Calculated change in volume per atom and distance to the site's neighbours for point defects in crystals that contain scandium

For 11 point defects in crystals that contain scandium, we calculated the change in volume per atom and distance to the site's neighbours with PBEsol, using Quantum ESPRESSO 7.5. The results are collected in the following table.

\begin{tabular}{lrrrr}
\hline
crystal & crystal structure & defect & change in volume (\%) & mean distance to neighbours (Å) \\
\hline
ScAlO3 & R3c & Mg-doped, cell of 40 atoms & 1.8 & 2.045 \\
ScZnInO4 & R3m & N-doped, cell of 28 atoms & 0.2 & 2.052 \\
Sc2InN3 & P-3m1 & C-doped, cell of 24 atoms & 0.9 & 2.272 \\
Y3ScO6 & P3m1 & Cl-doped, cell of 30 atoms & 12.6 & 2.872 \\
ScAl3N4 & Pm & 12.5\% Si & 11.3 & 2.295 \\
ScTlS2 & P6\_3/mmc & 25\% Sn & 1.9 & 2.676 \\
Sc5GaN6 & P4/mmm & 16.7\% Si & 17.2 & 2.833 \\
KScO2 & R-3m & 25\% Hf & 0.8 & 2.122 \\
Sc2Al2InN5 & R-3m & 12.5\% Zr & 0.4 & 2.211 \\
ScNiSb & half-Heusler & 12.5\% Ag & 2.7 & 2.736 \\
ScAl2In2N5 & R3m & 25\% Cd & 4.1 & 2.187 \\
\hline
\end{tabular}

Looking at the distance to the site's neighbours column, the values range from 2.045 Å for Mg-doped ScAlO3 up to 2.872 Å for Cl-doped Y3ScO6. On the whole, a larger distance to the site's neighbours tends to come with a larger change in volume per atom. Sc2Al2InN5 with 12.5% Zr and Mg-doped ScAlO3 go against this tendency. With a distance to the site's neighbours of 2.211 Å, Sc2Al2InN5 with 12.5% Zr is above Mg-doped ScAlO3 (2.045 Å), while the change in volume per atom of Sc2Al2InN5 with 12.5% Zr, 0.4 %, is smaller than that of Mg-doped ScAlO3, 1.8 %. Likewise, C-doped Sc2InN3 does not follow the tendency when set beside ScAl2In2N5 with 25% Cd. Its distance to the site's neighbours (2.272 Å) is larger than that of ScAl2In2N5 with 25% Cd (2.187 Å), while its change in volume per atom (0.9 %) is smaller than that of ScAl2In2N5 with 25% Cd (4.1 %). Although C-doped Sc2InN3 and ScAl3N4 with 12.5% Si are close in distance to the site's neighbours, at 2.272 Å and 2.295 Å, their change in volume per atom is quite different (0.9 % and 11.3 %).